### Table of lattice parameter c and elastic constant C13 for crystals of space group P6_222

Values of lattice parameter c and elastic constant C13 for 6 crystals of space group P6_222 follow. They were calculated with PET-MAD-S 1.6 in UPET 0.3.1. The mean atomic mass requires no calculation, only the formula.

```
crystal	c (Å)	C13 (GPa)	mean atomic mass (u)
MoSi2	6.58	95.8	51
NbGe2	6.77	76.5	79
TaGe2	6.74	75.3	109
NbSi2	6.58	75.0	50
MoPb2	7.58	71.0	170
NbPb2	7.68	66.1	169
```

The highest elastic constant C13 belongs to MoSi2, at 95.8 GPa. The lowest elastic constant C13 belongs to NbPb2, at 66.1 GPa. On the whole, the elastic constant C13 is lower where the lattice parameter c is larger. Compared with NbSi2, NbGe2 has the larger lattice parameter c (6.77 Å against 6.58 Å), yet its elastic constant C13 of 76.5 GPa is higher than the 75.0 GPa of NbSi2.